# Volume per atom and maximum zone-centre phonon frequency without LO shift of crystals of space group Cm

For this exercise we take 10 crystals of space group Cm and tabulate their volume per atom and maximum zone-centre phonon frequency without LO shift, values that were calculated with PET-OMat-S+D3(BJ) using UPET.

```
crystal      volume per atom (Å³)  max. phonon at Γ, no LO shift (cm⁻¹)
WMo4S10                    17.495                                450.25
BiSb3Te3Se3                29.546                                179.08
Y2VAlO7                    14.160                                936.29
NbBr2Cl2                   27.215                                361.91
Cd4TeSeS2                  28.283                                266.67
BiSb3Te4Se2                30.442                                174.55
Ga3InSe4                   25.698                                284.89
W2Mo2Te3S5                 20.892                                421.18
MgMnSe2                    25.218                                316.10
Ga5InSe4S2                 24.312                                317.28
```

The maximum zone-centre phonon frequency without LO shift ranges from 174.55 cm⁻¹ for BiSb3Te4Se2 up to 936.29 cm⁻¹ for Y2VAlO7. As a rule, though not without exceptions, a larger volume per atom goes together with a lower maximum zone-centre phonon frequency without LO shift in this table. A case that runs against it is NbBr2Cl2, whose volume per atom of 27.215 Å³ exceeds the 25.218 Å³ of MgMnSe2, while its maximum zone-centre phonon frequency without LO shift of 361.91 cm⁻¹ is higher than the value for MgMnSe2, 316.10 cm⁻¹. The 6 crystals that contain selenium have a mean maximum zone-centre phonon frequency without LO shift of 256.43 cm⁻¹, while the others average 542.41 cm⁻¹.